Table of distance to the site's neighbours and density of states near the Fermi level for point defects in crystals that contain cobalt

The table below lists the distance to the site's neighbours and density of states near the Fermi level of 6 point defects in crystals that contain cobalt, all calculated with PBE in SIESTA 5.4.2.

```
crystal    crystal structure    defect  mean distance to neighbours (Å)  DOS within 0.4 eV of the Fermi level (states/eV per atom)
CoNi2Si6               P-3m1    25% Cu                           2.4244                                                       0.25
TiCoSi                 P-62m  16.7% As                           2.4758                                                       0.79
Co                       fcc  12.5% Mn                           2.5027                                                       1.30
Fe2Co3Ni3              P-4m2  16.7% Pd                           2.5654                                                       0.85
LaCo2Ge2              I4/mmm    25% Bi                           2.6369                                                       0.86
CoNiPd2               P4/mmm    25% Cu                           2.6840                                                       1.30
```

Of all the entries, CoNi2Si6 with 25% Cu shows the smallest distance to the site's neighbours and CoNiPd2 with 25% Cu the largest, with values of 2.4244 Å and 2.6840 Å respectively. Crystals with a higher density of states near the Fermi level tend to have a larger distance to the site's neighbours as well, although the relation is not strict. A case that does not fit is that of Co with 12.5% Mn and LaCo2Ge2 with 25% Bi. The density of states near the Fermi level is 1.30 states/eV per atom for Co with 12.5% Mn and 0.86 states/eV per atom for LaCo2Ge2 with 25% Bi, and the distance to the site's neighbours is 2.5027 Å and 2.6369 Å, so the crystal with the higher density of states near the Fermi level here has the smaller distance to the site's neighbours.